### Summary of mean nearest-neighbour distance and lattice parameter c across crystals of space group I4mm that contain nitrogen

Below are mean nearest-neighbour distance and lattice parameter c of 11 crystals of space group I4mm that contain nitrogen. All values come from PBEsol calculations run in GPAW 26.7.0.

| crystal | mean nearest-neighbour distance (Å) | c (Å) |
|---|---|---|
| HfRuMoN3 | 2.0290 | 13.11 |
| HfTiCrN3 | 2.0370 | 12.82 |
| Ti2NbCN2 | 2.1041 | 12.93 |
| ZrHfCrN3 | 2.1126 | 13.17 |
| TiTaNbN3 | 2.1245 | 12.96 |
| HfTiNbN3 | 2.1252 | 13.18 |
| Hf2VCN2 | 2.1367 | 13.26 |
| TaNb2CN2 | 2.1618 | 13.25 |
| ZrHfNbN3 | 2.2043 | 13.48 |
| Hf2NbCN2 | 2.2200 | 13.53 |
| YScInN3 | 2.2525 | 13.99 |

Where the mean nearest-neighbour distance is larger, the lattice parameter c is larger in most cases. Not every pair follows this. For Ti2NbCN2 the mean nearest-neighbour distance is 2.1041 Å, for HfRuMoN3 it is 2.0290 Å, yet the lattice parameter c of Ti2NbCN2, at 12.93 Å, is smaller than the 13.11 Å of HfRuMoN3. The 4 crystals that contain titanium have a mean lattice parameter c of 12.97 Å. The others average 13.40 Å.